Numerical experiment: volume per atom and density of crystals of space group Pm-3n

r2SCAN calculations in the unnamed plane-wave code supplied the volume per atom and density of the 8 crystals of space group Pm-3n in the following table. The column of mean atomic mass derives from the formula alone, not from the calculations.

| crystal | volume per atom (Å³) | mean atomic mass (u) | density (g/cm³) |
|---|---|---|---|
| Nb3Pb | 19.2 | 121.48 | 10.52 |
| Ca3Ti | 34.4 | 42.03 | 2.03 |
| Sc | 25.8 | 44.96 | 2.89 |
| Pd | 15.3 | 106.42 | 11.53 |
| Li | 21.0 | 6.94 | 0.55 |
| Ag | 17.8 | 107.87 | 10.04 |
| Ir | 14.8 | 192.22 | 21.58 |
| Na | 37.7 | 22.99 | 1.01 |

Na shows the largest volume per atom in the table (37.7 Å³), Ir the smallest (14.8 Å³). On the whole, the volume per atom is smaller where the density is higher. Ca3Ti and Li do not fit the pattern. With 2.03 g/cm³, Ca3Ti has a higher density than Li with 0.55 g/cm³, yet the volume per atom of Ca3Ti (34.4 Å³) is larger than that of Li (21.0 Å³). The greater density of Ca3Ti compared with Li, despite its larger volume per atom, is explained by the mean atomic mass: 42.03 u for Ca3Ti against 6.94 u for Li.